## Calculated minimum direct gaps of crystals of space group P3m1 that contain sulfur

We calculate the minimum direct gaps of 13 crystals of space group P3m1 that contain sulfur. We use PBE0@PBE and run the calculations in GPAW. The table below shows the results. Before these calculations we relax all structures with PBEsol. The formula fixes the mean atomic mass. The calculations do not produce it.

| crystal | mean atomic mass (u) | minimum direct gap (eV) |
|---|---|---|
| Mg3Cd3TeS5 | 58 | 1.70 |
| Mg2Cd4Te3S3 | 81 | 1.76 |
| Zn4TeS3 | 61 | 1.87 |
| Zn3HgSeS3 | 71 | 2.50 |
| Zn6CdHgS8 | 60 | 2.55 |
| Be2CdHgS4 | 57 | 2.62 |
| Zn3HgS4 | 66 | 2.66 |
| Be3HgSeS3 | 50 | 2.88 |
| BeCd2S3 | 55 | 3.30 |
| Zn3SeS2 | 57 | 3.45 |
| MgZnCdS3 | 50 | 3.54 |
| Mg2ZnCdS4 | 44 | 3.76 |
| MgZn5S6 | 45 | 4.23 |

As a rule, a larger minimum direct gap comes with a lower mean atomic mass. The rule is a tendency, not a law. Mg3Cd3TeS5 has a minimum direct gap of 1.70 eV and a mean atomic mass of 58 u. Zn3HgSeS3 has a larger minimum direct gap, 2.50 eV. Its mean atomic mass, 71 u, is nonetheless higher. This pair goes against the trend. The 3 crystals that contain tellurium have a mean minimum direct gap of 1.78 eV. The others have a mean of 3.15 eV. MgZn5S6 has the largest minimum direct gap in the table, at 4.23 eV. Mg3Cd3TeS5 has the smallest, at 1.70 eV.